Computed values of Debye temperature, bulk modulus and mean nearest-neighbour distance for crystals of four elements

For 15 crystals of four elements, the Debye temperature, bulk modulus and mean nearest-neighbour distance were calculated with MACE-MPA-0, using MACE 0.3.16, and are given below.

| crystal | structure | elastic Debye temperature (K) | bulk modulus (GPa) | mean nearest-neighbour distance (Å) |
|---|---|---|---|---|
| HfSi4Ge3O16 | P1 | 324.1 | 27 | 1.6794 |
| CdSi2SnO7 | C2 | 507.2 | 146 | 1.7326 |
| Mg2ZrSiO6 | R3 | 685.7 | 141 | 1.8988 |
| Ti2VCrC4 | C2/m | 920.4 | 289 | 2.0744 |
| LaTi2AgO6 | P4/mmm | 536.7 | 193 | 2.1081 |
| HfNbVN3 | I4mm | 508.7 | 290 | 2.1088 |
| ZrNbCN | P4/nmm | 656.1 | 289 | 2.2069 |
| Ba2ZrNbO6 | Fm-3m | 471.2 | 150 | 2.2549 |
| YCuTeO | P3m1 | 213.2 | 61 | 2.2808 |
| MnFeCoNi2 | Pm | 461.2 | 148 | 2.4831 |
| Al4Ni2RhIr | Pmm2 | 435.4 | 195 | 2.5147 |
| TiAlCoRh | P4mm | 454.2 | 190 | 2.5591 |
| SrZnAl2As | P3m1 | 174.0 | 40 | 2.6519 |
| Cd4SnTeS4 | R3m | 218.6 | 58 | 2.7971 |
| Ca2Ag2SbAs | Pmm2 | 209.1 | 40 | 2.8187 |

No crystal in the table had a Debye temperature above that of Ti2VCrC4, which was 920.4 K, or below that of SrZnAl2As, which was 174.0 K. In most cases, a higher bulk modulus went with a higher Debye temperature.

Al4Ni2RhIr and Mg2ZrSiO6 went against this. With a bulk modulus of 195 GPa, Al4Ni2RhIr exceeded Mg2ZrSiO6, at 141 GPa, yet the Debye temperature of Al4Ni2RhIr was 435.4 K and thus lower than the 685.7 K of Mg2ZrSiO6. A further exception was found for TiAlCoRh and CdSi2SnO7: TiAlCoRh had the higher bulk modulus (190 GPa against 146 GPa), yet its Debye temperature was lower than that of CdSi2SnO7 (454.2 K against 507.2 K). Averaged over the 3 crystals that contain titanium, the Debye temperature was 637.1 K. For the rest it was 405.4 K.